Each row is one of 9 point defects in crystals that contain zinc. The columns give change in volume per atom and distance to the site's neighbours. Every value was calculated with PET-OMat-S, using UPET.

```json
[
  {"crystal": "Li2ZnCdP2", "crystal structure": "P-4m2", "defect": "12.5% Pb", "change in volume (%)": 8.5, "mean distance to neighbours (Å)": 2.7371},
  {"crystal": "MgZnO2", "crystal structure": "P-4m2", "defect": "25% Ga", "change in volume (%)": 2.1, "mean distance to neighbours (Å)": 1.9523},
  {"crystal": "ZnSiN2", "crystal structure": "R3m", "defect": "O-doped, cell of 28 atoms", "change in volume (%)": 1.9, "mean distance to neighbours (Å)": 2.0739},
  {"crystal": "Mg2Zn2SeS3", "crystal structure": "Cm", "defect": "25% Ga, +1.6% biaxial strain in the (10-10) plane", "change in volume (%)": 1.8, "mean distance to neighbours (Å)": 2.4564},
  {"crystal": "ZnTe", "crystal structure": "zinc blende", "defect": "Al-doped, cell of 32 atoms", "change in volume (%)": 0.6, "mean distance to neighbours (Å)": 2.6730},
  {"crystal": "Zn2SeS", "crystal structure": "P3m1", "defect": "11.1% As, +3% biaxial strain in the (0001) plane", "change in volume (%)": 0.1, "mean distance to neighbours (Å)": 2.3830},
  {"crystal": "Zn2CdO3", "crystal structure": "P3m1", "defect": "Mg-doped, cell of 36 atoms", "change in volume (%)": 0.0, "mean distance to neighbours (Å)": 2.0182},
  {"crystal": "ZnSe", "crystal structure": "wurtzite", "defect": "8.33% Cu, +2% biaxial strain in the (0001) plane", "change in volume (%)": -0.4, "mean distance to neighbours (Å)": 2.4371},
  {"crystal": "Zn4Te2SeS", "crystal structure": "Amm2", "defect": "6.25% Cu", "change in volume (%)": -0.8, "mean distance to neighbours (Å)": 2.4910}
]
```

Li2ZnCdP2 with 12.5% Pb has the largest distance to the site's neighbours in the table: 2.7371 Å. MgZnO2 with 25% Ga has the smallest: 1.9523 Å. In this set, the change in volume per atom does not follow the distance to the site's neighbours in any clear way.